### Films that contain arsenic: minimum direct gap, surface energy and mean nearest-neighbour distance

For 16 films that contain arsenic, we calculated the minimum direct gap, surface energy and mean nearest-neighbour distance. The calculations used r2SCAN and were carried out in the unnamed code.

```
crystal,crystal structure,film,minimum direct gap (eV),surface energy (J/m²),mean nearest-neighbour distance (Å)
SrMg2As2(10-11),P-3m1,6.8 Å,2.0,0.56,2.723
KHgAs(11-20),P6_3/mmc,4.5 Å,1.4,0.38,2.749
InAs(110),zinc blende,15.1 Å,0.8,0.58,2.631
Ga4SbAsP2(11-20),R3m,8.1 Å,1.6,0.63,2.388
Ga4BSb2As3(11-20),R3m,8.0 Å,1.0,0.61,2.386
In2AsN(11-20),P3m1,7.7 Å,0.6,0.28,2.236
Ga5As2P3(11-20),R3m,4.0 Å,2.3,0.63,2.310
PtSbAs(001),P2_13,6.2 Å,0.4,0.89,2.500
Al4GaAsP4(11-20),R3m,7.8 Å,1.8,0.95,2.341
Al5As3P2(11-20),R3m,6.0 Å,0.7,0.97,2.385
Sr2ZnAsP(110),Cmc2_1,12.2 Å,1.0,0.95,2.632
Al2GaAsP2(010),Imm2,3.9 Å,2.4,0.74,2.305
GaIn4Sb3As2(010),Cm,6.7 Å,0.8,0.49,2.650
Al4GaAs4P(11-20),R3m,8.0 Å,1.8,0.84,2.401
GaInSbAs(11-20),R3m,8.8 Å,1.1,0.37,2.569
FeAsSe(100),P2_1/c,10.7 Å,0.4,1.05,2.292
```

The 7 crystals that contain phosphorus have a mean minimum direct gap of 1.7 eV. The others average 0.9 eV. Sorting the crystals by surface energy does not sort them by minimum direct gap in any recognisable way.